### Maximum atomic spin moment and density of states near the Fermi level across crystals that contain nitrogen

I ran PW91 calculations in VASP on 9 crystals that contain nitrogen, and the table below collects their maximum atomic spin moment and density of states near the Fermi level. The geometries come from an earlier relaxation with PBE.

| crystal | structure | max. spin moment of an atom (μB) | DOS within 0.2 eV of the Fermi level (states/eV per atom) |
|---|---|---|---|
| V3Ga2Co3N2 | P-4m2 | 0.00 | 0.92 |
| TiWCN | P3m1 | 0.37 | 0.52 |
| Sc2CoSiN4 | P-6m2 | 1.20 | 0.77 |
| V3Mn3Ga2N2 | P-4m2 | 1.92 | 0.87 |
| Ti4CrN5 | R-3m | 2.16 | 0.45 |
| Ti4Cr2CN | P-3m1 | 2.18 | 0.70 |
| Hf4Cr2CN | P-3m1 | 2.38 | 0.64 |
| Sc2CrSiN4 | P-6m2 | 2.82 | 0.41 |
| Sc2MnSiN4 | P-6m2 | 3.67 | 0.25 |

Sc2MnSiN4 has the largest maximum atomic spin moment here (3.67 μB), while V3Ga2Co3N2 has the smallest (0.00 μB). Where the maximum atomic spin moment is larger, the density of states near the Fermi level is usually lower. I note an exception in V3Mn3Ga2N2 and TiWCN. The maximum atomic spin moment is 1.92 μB for V3Mn3Ga2N2 and 0.37 μB for TiWCN, and the density of states near the Fermi level is 0.87 states/eV per atom and 0.52 states/eV per atom, so the density of states near the Fermi level of V3Mn3Ga2N2 is higher. The crystals that contain silicon, 3 in number, average 2.56 μB in maximum atomic spin moment, while the rest average 1.50 μB.